## Crystals of space group P3m1: Young's modulus and volume per atom from calculations

What you see in the table are the Young's modulus and volume per atom of 17 crystals of space group P3m1, calculated with r2SCAN using VASP. The column with the mean atomic mass needs no calculation at all. You can read it off the formula.

```
crystal     Young's modulus (GPa)  volume per atom (Å³)  mean atomic mass (u)
Al3AsPN                    119.12                  17.5                  33.5
HfWSi                       94.72                  17.8                 130.1
SiGe                       150.26                  21.4                  50.4
Al2InP3                    114.34                  22.1                  43.6
SrAlSnH                     82.20                  22.4                  58.6
GaAlAs2                    113.51                  22.8                  61.6
Al2GaSbP2                  110.46                  23.2                  51.2
Cd3HgSeS3                   44.09                  26.5                  89.1
Cd2SeS                      42.99                  27.2                  84.0
Al2InBiAs2                  66.07                  27.5                  87.9
Al4Bi2SbP                   75.26                  28.5                  84.8
In6SbAs5                    68.29                  29.6                  98.8
Al2InSb3                    72.42                  31.3                  89.0
MgHg2Te2S                   35.92                  31.5                 118.8
Mg2CdTe2Se                  39.97                  31.6                  82.5
CdHg2Te2S                   36.06                  32.2                 133.5
CdHg2Te2Se                  36.26                  33.5                 141.3
```

The Young's modulus spans from 35.92 GPa for MgHg2Te2S up to 150.26 GPa for SiGe. The volume per atom and the Young's modulus mostly pull in opposite directions here. Where the volume per atom is larger, the Young's modulus is usually lower. Not every pair fits. For Al2InSb3 the volume per atom is 31.3 Å³ and for Cd2SeS it is 27.2 Å³, so Al2InSb3 is ahead there. Its Young's modulus, however, is higher: 72.42 GPa for Al2InSb3, 42.99 GPa for Cd2SeS. Comparing Al4Bi2SbP with Cd3HgSeS3 likewise goes against the trend. With 28.5 Å³, Al4Bi2SbP has a larger volume per atom than Cd3HgSeS3 at 26.5 Å³, but Al4Bi2SbP ends up with a Young's modulus of 75.26 GPa, which is higher than the 44.09 GPa we get for Cd3HgSeS3. If we split the table, the 5 crystals that contain cadmium average 39.87 GPa in Young's modulus, and the others average 91.88 GPa.